**Calculated band gaps of crystals that contain cadmium**

We computed the band gaps of 12 crystals that contain cadmium at the PBE level in Quantum ESPRESSO, and the table gathers the values. The crystal structures had been relaxed with r2SCAN before these calculations. The mean atomic mass needs no calculation beyond the formula of each crystal.

```
crystal,structure,band gap (eV),mean atomic mass (u)
Cd7Ge,P4/mmm,0.000,107
Cd7Sb,P4/mmm,0.000,114
Cd2TeSe,P6_3mc,0.189,108
CdPb3Te4,C2/m,0.356,156
Zn4Cd4Te5Se3,Pm,0.564,99
CdPb3Te2Se2,Cm,0.601,143
Cd2SeS,P6_3mc,0.689,84
Mg2Zn2Cd4Te5Se3,Pm,0.724,94
Zn2Cd3Se2S3,Cm,1.007,72
Mg4Cd4Te5Se3,Pm,1.144,89
Mg2ZnCdO4,Pm,1.199,36
ZnCd2WN4,Pc,1.458,66
```

The mean band gap is 0.990 eV among the 5 entries that contain zinc and 0.426 eV among those that do not. Crystals with a larger band gap tend to have a lower mean atomic mass, though not necessarily without exceptions. One departure concerns CdPb3Te2Se2 and Cd7Ge. With 0.601 eV, CdPb3Te2Se2 has a larger band gap than Cd7Ge with 0.000 eV, but its mean atomic mass is higher: 143 u compared with 107 u.